Crystals that contain indium: minimum direct gaps

For 14 crystals that contain indium, the table gives minimum direct gaps as calculated with HSE03 in VASP. Relaxation of the structures was done separately, with PBE. The mean atomic mass follows directly from each formula.

| crystal | structure | mean atomic mass (u) | minimum direct gap (eV) |
|---|---|---|---|
| ScGa2InO6 | P-3m1 | 40 | 3.41 |
| InPS4 | I-4 | 46 | 3.35 |
| AlIn3N4 | P3m1 | 53 | 0.96 |
| AlIn5N6 | P31m | 57 | 0.97 |
| AlIn3P4 | P3m1 | 62 | 1.56 |
| LuInO3 | C2/m | 68 | 3.99 |
| LuInO3 | Pnma | 68 | 3.72 |
| GaInAsP | Pmm2 | 73 | 0.70 |
| AlGaInAs3 | P3m1 | 73 | 0.62 |
| AlIn2As3 | I-4m2 | 80 | 0.71 |
| AlIn3As4 | P3m1 | 84 | 0.46 |
| AlIn3Sb2P2 | Amm2 | 85 | 0.38 |
| InAlSb2 | P3m1 | 96 | 0.72 |
| AlIn3Sb4 | P3m1 | 107 | 0.30 |

Of all entries, LuInO3 (C2/m) has the largest minimum direct gap (3.99 eV) and AlIn3Sb4 the smallest (0.30 eV). The mean atomic mass mostly falls as the minimum direct gap rises: a larger minimum direct gap tends to mean a lower mean atomic mass. LuInO3 (C2/m) and AlIn3N4 run against this: LuInO3 (C2/m) has the larger minimum direct gap (3.99 eV against 0.96 eV), yet its mean atomic mass is higher (68 u against 53 u).